# Calculated basal-plane product of resistivity and mean free path, electron–phonon coupling constant, c-axis phonon-limited resistivity at 300 K and bulk modulus for elemental crystals

Using the unnamed code with r2SCAN, we computed the basal-plane product of resistivity and mean free path, electron–phonon coupling constant, c-axis phonon-limited resistivity at 300 K and bulk modulus of 7 elemental crystals. The results are listed in the table.

<table>
<tr><th>crystal</th><th>basal-plane product of resistivity and mean free path (×10⁻¹⁶ Ω m²)</th><th>electron–phonon coupling λ</th><th>c-axis phonon-limited resistivity at 300 K (μΩ cm)</th><th>bulk modulus (GPa)</th></tr>
<tr><td>Zr (hcp)</td><td>16.73</td><td>0.534</td><td>38</td><td>95</td></tr>
<tr><td>Hf (P6/mmm)</td><td>16.57</td><td>0.374</td><td>37</td><td>112</td></tr>
<tr><td>Cd (P6_3/mmc)</td><td>11.55</td><td>0.741</td><td>16</td><td>50</td></tr>
<tr><td>Si (I4_1/amd)</td><td>6.54</td><td>0.865</td><td>10</td><td>110</td></tr>
<tr><td>Os (hcp)</td><td>6.52</td><td>0.438</td><td>6</td><td>430</td></tr>
<tr><td>Ru (hcp)</td><td>5.15</td><td>0.480</td><td>6</td><td>340</td></tr>
<tr><td>Ag (hcp)</td><td>8.29</td><td>0.148</td><td>2</td><td>102</td></tr>
</table>

The bulk modulus ranged from 50 GPa for Cd to 430 GPa for Os. I found that a higher bulk modulus usually went together with a smaller basal-plane product of resistivity and mean free path. This did not hold for Hf and Ag. The bulk modulus of Hf was higher, 112 GPa against 102 GPa, yet its basal-plane product of resistivity and mean free path was larger, 16.57 ×10⁻¹⁶ Ω m² against 8.29 ×10⁻¹⁶ Ω m². With a bulk modulus of 112 GPa, Hf was almost level with Si, which had 110 GPa. The basal-plane product of resistivity and mean free path of the two, however, was 16.57 ×10⁻¹⁶ Ω m² and 6.54 ×10⁻¹⁶ Ω m², a clear difference.